For 16 point defects in crystals that contain germanium, the maximum atomic spin moment and gap between filled and empty levels were calculated with PBE using CP2K 2026.2. The values are given below. The structures used were not relaxed with the present method but had been relaxed earlier with r2SCAN.

```
crystal     crystal structure                                      defect  max. spin moment of an atom (μB)  gap between filled and empty levels (eV)
Hf2NiPtGe2              P-4m2         Pt-on-Hf antisite, cell of 24 atoms                              0.00                                     0.000
Mg2SiGeO6                  R3                  Ga-doped, cell of 40 atoms                              0.10                                     0.000
ZrHfGe2O8                 I-4            F interstitial, cell of 25 atoms                              0.30                                     0.447
Si2GeO6                    C2           Cu interstitial, cell of 37 atoms                              0.41                                     0.738
Mg4SiGeO8                P3m1  Mg vacancy (site 1 of 2), cell of 27 atoms                              0.43                                     0.000
Li2GeO3                Cmc2_1                  Al-doped, cell of 36 atoms                              0.46                                     0.316
SiGe3O8                    C2                  Sb-doped, cell of 24 atoms                              0.48                                     0.611
GeBi2O5                Cmc2_1                  Sb-doped, cell of 32 atoms                              0.49                                     0.375
LaYGeO5                    Pc            H interstitial, cell of 33 atoms                              0.50                                     0.697
Mg2SiGeN4                  Pc                   O-doped, cell of 32 atoms                              0.66                                     0.252
GeSn3O8                  Pmmm                   P-doped, cell of 24 atoms                              0.70                                     0.000
Si2GeN4                  Imma  Si vacancy (4-fold site), cell of 55 atoms                              0.71                                     0.000
Si3Ge3N8                   R3                   C-doped, cell of 28 atoms                              0.79                                     1.044
Ge2SiN4                 I-42d                Ge vacancy, cell of 27 atoms                              0.79                                     0.000
Zr3GeO8                 I-42m  Zr vacancy (4-fold site), cell of 23 atoms                              0.83                                     0.348
Ge3N4                    P31c  Ge vacancy (site 2 of 2), cell of 27 atoms                              0.94                                     0.000
```

When gap between filled and empty levels is compared with maximum atomic spin moment, no clear pattern is found for these crystals. The largest maximum atomic spin moment in the table is found for the Ge vacancy in Ge3N4 (0.94 μB), and the smallest maximum atomic spin moment for the Pt-on-Hf antisite in Hf2NiPtGe2 (0.00 μB). The 5 crystals that contain nitrogen have a mean maximum atomic spin moment of 0.78 μB. For the remaining crystals it is 0.43 μB.